This table covers 14 crystals of space group Fm-3m. Their elastic constant C44 and elastic constant C11 were calculated with MACE-MPA-0 using MACE 0.3.16. Only the formula is needed for the mean atomic mass, which is therefore not a result of the calculations.

```
crystal    mean atomic mass (u)  C44 (GPa)  C11 (GPa)
Ca2RuH6                   20.81         38      110.6
Li6CdCl8                  29.18         22       49.6
Mg2Sc6N                   36.93         53       75.2
Sr2TiNbO6                 41.20         78      313.6
Ca2HfGeO6                 42.73         46      315.1
LaYGa2O6                  46.33         98      315.9
Sr2NbAgO6                 47.20         48      135.0
Sr2MgWO6                  47.94         84      224.6
Ba2TiPbO6                 62.57         73      226.8
FeCu7                     62.58         78      158.7
KLaHf2O6                  63.10         75      332.1
Cs2MoCl6                  63.83          3       11.0
HfNbPb2O6                 78.18         37      285.7
K2TaI6                   113.39          7       17.4
```

KLaHf2O6 shows the highest elastic constant C11 in the table (332.1 GPa), while Cs2MoCl6 shows the lowest (11.0 GPa). The elastic constant C11 and the elastic constant C44 mostly rise together in this table. Against the trend, Ca2HfGeO6 combines a higher elastic constant C11 than FeCu7 (315.1 GPa versus 158.7 GPa) with a lower elastic constant C44 (46 GPa versus 78 GPa). The 8 crystals that contain oxygen have a mean elastic constant C11 of 268.6 GPa. The others average 70.4 GPa. Close in elastic constant C11 at 315.1 GPa and 315.9 GPa, Ca2HfGeO6 and LaYGa2O6 stand well apart in elastic constant C44, at 46 GPa and 98 GPa.

Not all of these crystals need exist outside of calculations, since calculations of this kind do not show whether they can be made.